**On the work function, density of states near the Fermi level and surface energy of films with (110) faces that contain hafnium**

For 8 films with (110) faces that contain hafnium, the work function, density of states near the Fermi level and surface energy were computed with VASP 6.6.1 using PBEsol. The values are collected in the table below.

| crystal | crystal structure | film | work function (eV) | DOS within 0.2 eV of the Fermi level (states/eV per atom) | surface energy (J/m²) |
|---|---|---|---|---|---|
| HfRu(110) | CsCl type | 18.1 Å | 4.39 | 0.4 | 2.557 |
| HfW(110) | CsCl type | 14.0 Å | 4.44 | 1.4 | 2.329 |
| HfCu(110) | CsCl type | 9.0 Å | 3.94 | 1.2 | 1.876 |
| HfTiSi2Ge2(110) | F222 | 8.6 Å | 4.16 | 0.6 | 2.139 |
| SrHf5(110) | P2/m | 8.3 Å | 3.05 | 1.4 | 1.243 |
| HfCd(110) | P4/nmm | 8.6 Å | 3.82 | 0.8 | 1.575 |
| HfTiCN(110) | P4/mmm | 6.7 Å | 3.15 | 0.3 | 1.559 |
| Hf(110) | fcc | 9.4 Å | 3.37 | 1.3 | 1.921 |

At the upper end of the surface energy values stands HfRu(110) with 2.557 J/m². The lower end is held by SrHf5(110), with 1.243 J/m². Broadly speaking, surface energy and work function move together: the crystals whose surface energy is higher mostly show a larger work function. The tendency is not without exceptions. Thus HfRu(110) has a higher surface energy than HfW(110) (2.557 J/m² against 2.329 J/m²), yet its work function is smaller: 4.39 eV compared with 4.44 eV.